**Energy above the bulk and band gap for a set of sheets that contain tellurium**

This table gives calculated values of the energy above the bulk and band gap for 8 sheets that contain tellurium. The calculations used PBE+D3(BJ) as implemented in ABINIT.

\begin{tabular}{lrrr}
\hline
crystal & form & energy above the bulk (J/m²) & band gap (eV) \\
\hline
Li2TeO3 & 2 layers & 0.46 & 3.235 \\
Ce2TeI2 & single layer & 0.27 & 0.000 \\
GaGeTe & single layer & 0.33 & 0.902 \\
Sb2Te2Se & single layer & 0.45 & 0.677 \\
Bi2Te3 & 2 layers & 0.46 & 0.565 \\
In2Te3 & 2 layers & 0.54 & 0.000 \\
InTe & 2 layers & 0.30 & 0.949 \\
Bi2TeSe2 & 2 layers & 0.42 & 0.716 \\
\hline
\end{tabular}

In this table, the energy above the bulk and the band gap show no clear relation to each other.